# Computed density and lattice parameter b for a set of crystals of space group Ama2 that contain tin

For 8 crystals of space group Ama2 that contain tin, the density and lattice parameter b were calculated with PBEsol using GPAW 26.7.0, and the results are collected in the following table. Unlike the other columns, the mean atomic mass does not come from the calculations. It is fixed by the formula of each crystal.

```
crystal	density (g/cm³)	b (Å)	mean atomic mass (u)
SiGe5Sn2	5.17	8.3169	78.58
CdCu2SnTeSe3	5.92	8.3479	90.34
Ni2CuSn	9.70	9.2087	74.91
Mn2CuSn	8.86	9.4089	73.03
MnCu2Sn	8.95	9.4526	75.19
TiMn2Sn	7.92	9.8671	69.11
Cu2AuSn	11.67	10.1743	110.69
Ag2AuSn	12.05	10.3447	132.85
```

Among all entries, the largest lattice parameter b is found for Ag2AuSn and the smallest lattice parameter b for SiGe5Sn2, with values of 10.3447 Å and 8.3169 Å respectively. In these crystals, a higher density generally goes along with a larger lattice parameter b. The trend does not hold for every pair. For Ni2CuSn the density is 9.70 g/cm³, higher than the 7.92 g/cm³ of TiMn2Sn, but the lattice parameter b of Ni2CuSn is 9.2087 Å, which is smaller than the 9.8671 Å found for TiMn2Sn.